For 7 crystals that contain selenium, the volume per atom, formation energy and density were calculated with MACE-MPA-0 using MACE. The results are given in the table below. Unlike the other columns, the mean atomic mass was derived from the chemical formula rather than from the calculations.

| crystal | volume per atom (Å³) | formation energy (eV/atom) | density (g/cm³) | mean atomic mass (u) |
|---|---|---|---|---|
| TeSe3 (Fmmm) | 25.65 | 0.12 | 5.90 | 91 |
| MnHgSe2 (R3m) | 28.50 | −0.33 | 6.02 | 103 |
| MgAg2GeSe4 (Aem2) | 27.19 | −0.39 | 4.80 | 79 |
| SnPb2Se2S (Immm) | 28.52 | −0.51 | 7.02 | 121 |
| Mg2ZnHgTe3Se (Aem2) | 32.22 | −0.66 | 5.00 | 97 |
| Ta3SeS3 (Cm) | 18.12 | −0.87 | 9.40 | 103 |
| LaLuSe3 (Pnma) | 27.56 | −1.96 | 6.64 | 110 |

A tendency was seen for the density to be higher in crystals with a higher mean atomic mass. The trend was broken by LaLuSe3 and Ta3SeS3: although the mean atomic mass was higher for LaLuSe3 (110 u) than for Ta3SeS3 (103 u), the density of LaLuSe3 was lower, at 6.64 g/cm³ against 9.40 g/cm³. Because density is mean atomic mass over volume per atom, the larger volume per atom of LaLuSe3 (27.56 Å³, against 18.12 Å³ for Ta3SeS3) makes it less dense than Ta3SeS3 despite its heavier atoms. Of the crystals in the table, Ta3SeS3 had the highest density (9.40 g/cm³) and MgAg2GeSe4 the lowest density (4.80 g/cm³).

Whether all of these crystals can actually be made was not addressed by the calculations, and some of them exist only on paper.